Unnamed-code calculations at the PBEsol level gave the change in volume per atom, density of states near the Fermi level and distance to the site's neighbours of the 8 point defects in crystals that contain nickel listed here.

| crystal | crystal structure | defect | change in volume (%) | DOS within 0.4 eV of the Fermi level (states/eV per atom) | mean distance to neighbours (Å) |
|---|---|---|---|---|---|
| LaNiBN | P4/nmm | 25% S | 6.238 | 0.426 | 1.922 |
| CoNiCu4 | R-3m | Ga-doped, cell of 24 atoms | 1.492 | 1.002 | 2.403 |
| Ni3Pt | Cmmm | 16.7% Cu | 0.896 | 1.414 | 2.560 |
| Al3Ni2 | P-3m1 | Co-doped, cell of 45 atoms | -0.087 | 0.298 | 2.511 |
| InNi | CsCl type | 25% Co | -0.250 | 0.576 | 2.683 |
| NiSi | P2_13 | 12.5% Sn | 5.701 | 0.379 | 2.565 |
| Ni5Pd3 | Pm | 16.7% Co | -2.362 | 1.566 | 2.595 |
| Co2NiS4 | spinel | Sn-doped, cell of 28 atoms | 4.906 | 0.583 | 2.493 |

The largest change in volume per atom belongs to LaNiBN with 25% S, the smallest to Ni5Pd3 with 16.7% Co. The change in volume per atom tends to be smaller where the distance to the site's neighbours is larger. Compare NiSi with 12.5% Sn and Ga-doped CoNiCu4: the distance to the site's neighbours is 2.565 Å against 2.403 Å, the change in volume per atom 5.701 % against 1.492 %, so NiSi with 12.5% Sn combines a larger distance to the site's neighbours with a change in volume per atom that is larger. Ni3Pt with 16.7% Cu (2.560 Å) and NiSi with 12.5% Sn (2.565 Å) nearly match in distance to the site's neighbours. In change in volume per atom they differ clearly, 0.896 % against 5.701 %.